I used VASP with rev-vdW-DF2 to calculate the outward shift of the neighbours, maximum shift of a host atom, defect formation energy and maximum gap near the Fermi level of 9 point defects in crystals that contain selenium. The table collects the results.

\begin{tabular}{lrrrrrr}
\hline
crystal & crystal structure & defect & mean outward shift of neighbours (Å) & max. shift of a host atom (Å) & defect formation energy (eV) & max. gap near the Fermi level (eV) \\
\hline
WMoTe2Se2 & P3m1 & Se vacancy (next to 3 W), cell of 23 atoms & -0.11 & 0.136 & 3.387 & 0.39 \\
InSe & P6\_3/mmc & Se vacancy, cell of 31 atoms & -0.25 & 0.257 & 2.210 & 0.34 \\
Sb4Te2Se3S & Cm & Se-on-Te antisite (site 2 of 2), cell of 30 atoms & -0.03 & 0.043 & -0.180 & 0.38 \\
WTeSe & P-3m1 & Te vacancy, cell of 23 atoms & -0.13 & 0.166 & 2.412 & 0.24 \\
CdPbSe2 & P3m1 & Se vacancy (site 2 of 4), cell of 31 atoms & -0.54 & 0.547 & 2.293 & 0.52 \\
Ge2SeS & Pmn2\_1 & Se-on-S antisite, +2.4\% biaxial strain in the (010) plane, cell of 32 atoms & 0.09 & 0.103 & 0.242 & 1.09 \\
GaInSe2 & P3m1 & Se vacancy (site 1 of 6), cell of 35 atoms & -0.29 & 0.294 & 2.954 & 0.23 \\
WSeS & Pm & S vacancy (site 2 of 4), cell of 23 atoms & -0.06 & 0.092 & 3.469 & 0.67 \\
W3MoSe3S5 & Pm & S-on-Se antisite (next to 3 W), cell of 24 atoms & -0.02 & 0.035 & -0.624 & 0.93 \\
\hline
\end{tabular}

I find that a larger maximum gap near the Fermi level usually goes with a larger outward shift of the neighbours here. I note the Se vacancy in CdPbSe2 and the Te vacancy in WTeSe as one departure from the rule. The maximum gap near the Fermi level of the Se vacancy in CdPbSe2 (0.52 eV) is larger than that of the Te vacancy in WTeSe (0.24 eV), and still its outward shift of the neighbours, −0.54 Å, is smaller than −0.13 Å. For the crystals that contain sulfur, 4 in all, the maximum gap near the Fermi level averages 0.77 eV, while the others average 0.34 eV.

For the neutral defects listed, the energies are relative to the pure elements, with which atoms are exchanged.